## Shear modulus, elastic constant C13 and elastic constant C11 of crystals of space group P3m1 that contain iodine

This file covers 6 crystals of space group P3m1 that contain iodine. Their shear modulus, elastic constant C13 and elastic constant C11 are results of calculations with PBE+D3(BJ) in the unnamed code, not measured values.

| crystal | shear modulus (GPa) | C13 (GPa) | C11 (GPa) |
|---|---|---|---|
| CdPbI4 | 7.3 | 9 | 31.2 |
| NaInI4 | 3.2 | 18 | 25.5 |
| MgCdPI | 6.9 | 8 | 68.5 |
| ZrHf3P4I4 | 24.3 | 8 | 98.3 |
| AgSbI4 | 2.7 | 26 | 33.6 |
| Zr3HfP4I4 | 24.1 | 8 | 95.4 |

Crystals with a higher elastic constant C13 tend to have a lower shear modulus, although the relation is not strict. One case that departs from this is CdPbI4, whose elastic constant C13 of 9 GPa exceeds the 8 GPa of MgCdPI, while its shear modulus of 7.3 GPa is higher than the 6.9 GPa of MgCdPI. The mean elastic constant C13 is 8 GPa for the 3 crystals that contain phosphorus and 18 GPa for the rest of the table.